### Crystals that contain phosphorus: density and volume per atom

Below are 13 crystals that contain phosphorus with their density and volume per atom. All values were calculated with SevenNet-0 using SevenNet.

```
crystal,density (g/cm³),volume per atom (Å³)
Sr5Sb2PO12 (P-1),5.434,13.822
Ga3SbAsP (Imm2),4.960,24.372
In5AsP2N2 (I-4m2),5.448,22.523
AlP (R-3m),2.221,21.661
Co2P (Pnma),7.737,10.648
In3Sb2P (I4/mmm),6.417,26.694
In3SbP2 (P3m1),4.939,29.598
MgGeP2 (P-4m2),2.928,22.528
LaRu2P2 (I4/mmm),7.484,17.884
AlIn5P6 (Pm),4.283,25.422
CdSiP2 (R3m),3.776,22.257
Al3In3SbAs3P2 (P31m),4.388,26.297
Li2PNO2 (Cmc2_1),2.546,9.877
```

Of all the entries, Co2P has the highest density, at 7.737 g/cm³. The lowest density, 2.221 g/cm³, is found for AlP. Sorting by volume per atom does not bring the density into any clear order. Mean atomic mass over volume per atom gives the density. In u and Å³, the factor 1.6605 converts the result to g/cm³. Of the entries, 3 contain aluminium. Their mean density is 3.631 g/cm³, compared with 5.167 g/cm³ for the others. In5AsP2N2 and MgGeP2 have nearly the same volume per atom (22.523 Å³ and 22.528 Å³) but clearly different density: 5.448 g/cm³ against 2.928 g/cm³.